### Table of elastic constant C11 and elastic constant C12 for crystals that contain gallium

In this exercise we work with 11 crystals that contain gallium, whose elastic constant C11 and elastic constant C12 were computed at the LDA level in SIESTA 5.4.2.

```
crystal                C11 (GPa)  C12 (GPa)
Ga2RhRu (Heusler)          369.2     160.00
Ga3AsN2 (I-4m2)            219.3      82.89
GaAlP2 (P3m1)              158.7      56.82
LiGa2Rh (Heusler)          143.9     121.97
LiGa2Ni (Heusler)          143.8     105.17
AlGaAu (half-Heusler)      131.6      95.87
Ga2InAs2P (P3m1)           126.9      43.83
Ga2SbAs (P-4m2)            115.7      24.48
GaSbAs2 (P3m1)              89.0      35.52
GaAgTe2 (I-42d)             75.4      51.13
NaGaSe2 (I-42d)             71.4      29.73
```

Next, set elastic constant C11 against elastic constant C12. On the whole, the crystals with a higher elastic constant C11 are those with a higher elastic constant C12. Ga3AsN2 runs against this trend. Its elastic constant C11 is higher than that of LiGa2Rh (219.3 GPa against 143.9 GPa), yet its elastic constant C12 is lower (82.89 GPa against 121.97 GPa).

The elastic constant C12 ranges from 24.48 GPa for Ga2SbAs up to 160.00 GPa for Ga2RhRu. Splitting the table helps. For the 4 crystals that contain arsenic, the mean elastic constant C12 is 46.68 GPa, and for the remaining ones it is 88.67 GPa.